Films that contain thorium: ionisation energy, minimum direct gap and electron affinity

Here are 11 films that contain thorium with their ionisation energy, minimum direct gap and electron affinity. Every value comes from a PBEsol calculation in the unnamed plane-wave code.

```
crystal            crystal structure                     film  ionisation energy (eV)  minimum direct gap (eV)  electron affinity (eV)
ThSbTe(100)                   P4/nmm                    8.8 Å                     4.2                      0.4                    3.95
Th2CeO6(001)                    Immm                   17.5 Å                     4.5                      1.8                    2.73
ThTi2O6(010)                    C2/m                    3.8 Å                     7.0                      3.3                    3.68
ThSO(100)                     P4/nmm                    5.9 Å                     5.4                      2.4                    2.96
ThSiO4(110)                 I4_1/amd                   12.6 Å                     7.1                      4.3                    2.78
Th5Si5Se4O16(110)                  –  13 Å, Se at the surface                     5.5                      1.6                    3.90
ThGeO4(110)                 I4_1/amd                   12.8 Å                     7.1                      3.5                    3.63
ThNa2F6(10-10)                 P-62m                    5.2 Å                     7.6                      6.5                    1.29
ThBaTe4(110)                    C2/m                   11.4 Å                     4.8                      1.2                    3.67
ThCl4(110)                  I4_1/amd                    9.0 Å                     8.2                      3.7                    4.42
ThSeO(100)                    P4/nmm                    8.0 Å                     4.6                      1.7                    2.89
```

Sort by minimum direct gap and the ionisation energy mostly climbs along, though a few crystals step out of line. Th2CeO6(001) breaks this: its minimum direct gap is larger than that of Th5Si5Se4O16(110), 1.8 eV against 1.6 eV, yet its ionisation energy is lower, 4.5 eV against 5.5 eV. ThNa2F6(10-10) has the largest minimum direct gap in the table, 6.5 eV, while ThSbTe(100) has the smallest, 0.4 eV.